# Computed density of states near the Fermi level, distance to the site's neighbours and change in volume per atom of point defects in crystals that contain tantalum

For 9 point defects in crystals that contain tantalum we compute the density of states near the Fermi level, distance to the site's neighbours and change in volume per atom with r2SCAN in the unnamed plane-wave code. The table gives the values.

| crystal | crystal structure | defect | DOS within 0.4 eV of the Fermi level (states/eV per atom) | mean distance to neighbours (Å) | change in volume (%) |
|---|---|---|---|---|---|
| Ba2NaTa3O9 | P-3m1 | N-doped, cell of 30 atoms | 0.18 | 1.944 | 0.289 |
| HfTaNb4N6 | Amm2 | C-doped, cell of 24 atoms | 0.29 | 2.215 | 0.389 |
| Ta3Mo3N4 | P4mm | 25% O | 0.31 | 2.223 | 0.353 |
| Ta4NbC4 | I4/m | B-doped, cell of 36 atoms | 0.34 | 2.233 | 0.570 |
| HfTa2C3 | Immm | Nb-doped, cell of 30 atoms | 0.26 | 2.268 | 0.114 |
| TaNbC2 | Cm | Zr-doped, cell of 24 atoms | 0.32 | 2.291 | 1.147 |
| TaC | rock salt | In-doped, cell of 54 atoms | 0.27 | 2.297 | 0.718 |
| TaAl3 | I4/mmm | Mo-doped, cell of 36 atoms | 0.18 | 2.802 | -0.587 |
| Ta3NbO8 | P4/mmm | In-doped, cell of 48 atoms | 0.31 | 2.944 | 10.625 |

The largest value of the change in volume per atom belongs to In-doped Ta3NbO8 (10.625 %) and the smallest to Mo-doped TaAl3 (-0.587 %). Crystals with a larger change in volume per atom mostly have a higher density of states near the Fermi level as well. A case that does not fit is the comparison of In-doped TaC (change in volume per atom 0.718 %, density of states near the Fermi level 0.27 states/eV per atom) with Ta3Mo3N4 with 25% O (change in volume per atom 0.353 %, density of states near the Fermi level 0.31 states/eV per atom), where the larger change in volume per atom is accompanied by a lower density of states near the Fermi level. The mean change in volume per atom is 3.183 % among the 4 crystals that contain niobium and 0.177 % among the others.